This table contains 10 crystals that contain sulfur. Their formation energy, shear modulus, elastic constant C33 and volume per atom were not taken from experiment but calculated with PBE in VASP.

\begin{tabular}{lrrrrr}
\hline
crystal & structure & formation energy (eV/atom) & shear modulus (GPa) & C33 (GPa) & volume per atom (Å³) \\
\hline
Sc3CuSe2S3 & P-62m & -1.20 & 3.55 & 55.29 & 29.72 \\
Mg2ZnTe2S & P3m1 & -0.75 & 13.27 & 79.87 & 29.22 \\
ZnHgTeS & P-4m2 & -0.33 & 14.04 & 62.66 & 28.01 \\
Hg4SeS3 & P3m1 & -0.14 & 14.71 & 79.59 & 27.93 \\
Mg2Cd2TeS3 & P3m1 & -0.93 & 16.41 & 76.41 & 26.78 \\
PbSnS2 & R-3m & -0.47 & 30.95 & 79.89 & 26.05 \\
MnHgS2 & P3m1 & -0.31 & 15.43 & 89.87 & 24.41 \\
SiS2 & I-42d & -0.63 & 18.83 & 46.57 & 23.12 \\
MgZn2Se2S & P-3m1 & -0.68 & 36.37 & 130.29 & 18.94 \\
CaTiSO2 & P4/mmm & -2.47 & 72.15 & 163.05 & 15.02 \\
\hline
\end{tabular}

A tendency is seen for the shear modulus to be lower where the volume per atom is larger. Against this tendency, the shear modulus of Mg2Cd2TeS3 (16.41 GPa) is higher than that of MnHgS2 (15.43 GPa), even though the volume per atom of Mg2Cd2TeS3 (26.78 Å³) is larger than that of MnHgS2 (24.41 Å³). The shear modulus ranges from 3.55 GPa for Sc3CuSe2S3 to 72.15 GPa for CaTiSO2.